**Table of lattice parameter a and formation energy for crystals of space group P3m1 that contain phosphorus**

For 10 crystals of space group P3m1 that contain phosphorus, the lattice parameter a and formation energy were calculated with PBE+D3(BJ) in CP2K and are given in the table. The mean atomic mass is not a calculated result. It follows from the formula.

| crystal | a (Å) | formation energy (eV/atom) | mean atomic mass (u) |
|---|---|---|---|
| Ga6PN5 | 3.30 | −0.399 | 43.28 |
| Al3AsP2 | 3.91 | −0.556 | 36.30 |
| Al2GaInP4 | 3.92 | −0.405 | 45.30 |
| Al3As2P | 3.96 | −0.475 | 43.63 |
| Ga3As2P | 3.97 | −0.349 | 65.00 |
| GaInP2 | 4.01 | −0.283 | 61.62 |
| AlIn2SbP2 | 4.21 | −0.170 | 73.39 |
| In3As2P | 4.28 | −0.188 | 87.55 |
| Hg2PI | 4.38 | −0.121 | 139.76 |
| In4Sb3P | 4.52 | −0.037 | 106.94 |

Of all entries, In4Sb3P has the largest lattice parameter a, at 4.52 Å, and Ga6PN5 the smallest, at 3.30 Å. Crystals with a larger lattice parameter a mostly have a higher mean atomic mass as well. Al3AsP2 and Ga6PN5 do not fit. The lattice parameter a is larger for Al3AsP2 (3.91 Å against 3.30 Å), while the mean atomic mass of Al3AsP2 is lower (36.30 u against 43.28 u). In the series Al3As2P 3.96 Å, Ga3As2P 3.97 Å, In3As2P 4.28 Å, the lattice parameter a increases at every step down the group. The mean lattice parameter a is 3.80 Å among the 4 crystals that contain gallium and 4.21 Å among the rest.